# Ionisation energy, band gap and electron affinity across films with (001) faces

I ran rev-vdW-DF2 calculations in CP2K for 12 films with (001) faces, and the table collects their ionisation energy, band gap and electron affinity.

| crystal | crystal structure | film | ionisation energy (eV) | band gap (eV) | electron affinity (eV) |
|---|---|---|---|---|---|
| Rb2CaH3Br(001) | – | 15 Å, Br at the surface | 6.37 | 3.67 | 2.700 |
| Rb2CaH3Cl(001) | – | 15 Å, Cl at the surface | 5.45 | 3.65 | 1.802 |
| Rb2CaH4(001) | – | 15 Å, H at the surface | 4.09 | 3.25 | 0.846 |
| Rb2CaH3F(001) | – | 15 Å, F at the surface | 3.76 | 2.77 | 0.986 |
| SiGe4(001) | C2/m | 8.5 Å, H-capped | 4.55 | 1.33 | 3.225 |
| PbS(001) | – | 12 Å, Pb at the surface | 4.33 | 1.28 | 3.058 |
| PbSnS2(001) | – | 12 Å, Sn at the surface | 4.71 | 1.15 | 3.558 |
| Sn2SeS(001) | – | 12 Å, S at the surface | 4.33 | 0.79 | 3.542 |
| SnSe(001) | – | 12 Å, Se at the surface | 4.28 | 0.59 | 3.688 |
| CdPbS2(001) | – | 12 Å, Cd at the surface | 5.02 | 0.26 | 4.766 |
| Sr2PdO3(001) | Immm | 19.1 Å | 3.06 | 0.18 | 2.874 |
| ScN(001) | rock salt | 6.8 Å | 3.76 | 0.16 | 3.599 |

On the whole, electron affinity falls as band gap rises in this table, with some exceptions. One exception is PbSnS2(001): its band gap is larger than that of Sr2PdO3(001) (1.15 eV against 0.18 eV), yet its electron affinity is larger (3.558 eV against 2.874 eV).